The table holds band gaps for 10 crystals that contain oxygen. The values come from r2SCAN calculations run in Quantum ESPRESSO. The structures used here were not relaxed with the same method. They had been relaxed with LDA first. The mean atomic mass comes straight from the formula. It is not an output of the calculations.

\begin{tabular}{lrr}
\hline
crystal & mean atomic mass (u) & band gap (eV) \\
\hline
Cu2O (Pn-3m) & 47.70 & 0.797 \\
Ca2Pt3O8 (R-3m) & 61.03 & 1.419 \\
Ba2TiMnO6 (P4/mmm) & 47.35 & 0.000 \\
BaTiO3 (P4mm) & 46.64 & 2.393 \\
BaSrNb2O6 (P4/mmm) & 50.68 & 0.000 \\
BaTiO3 (R3m) & 46.64 & 2.699 \\
ZrTi3O8 (C2/m) & 30.23 & 2.538 \\
Al2CO (P-6m2) & 20.49 & 2.502 \\
BaCaPt3O8 (R3m) & 68.51 & 0.867 \\
ScNbO4 (P2/c) & 33.64 & 4.229 \\
\hline
\end{tabular}

The band gap and the mean atomic mass tend to move in opposite directions in this table. A crystal with a larger band gap will most often have a lower mean atomic mass. A few may break the pattern. Here is a case that breaks the rule. Ca2Pt3O8 has a band gap of 1.419 eV, Ba2TiMnO6 one of 0.000 eV. So the band gap is larger for Ca2Pt3O8. Its mean atomic mass is 61.03 u, though, and that is higher than 47.35 u for Ba2TiMnO6.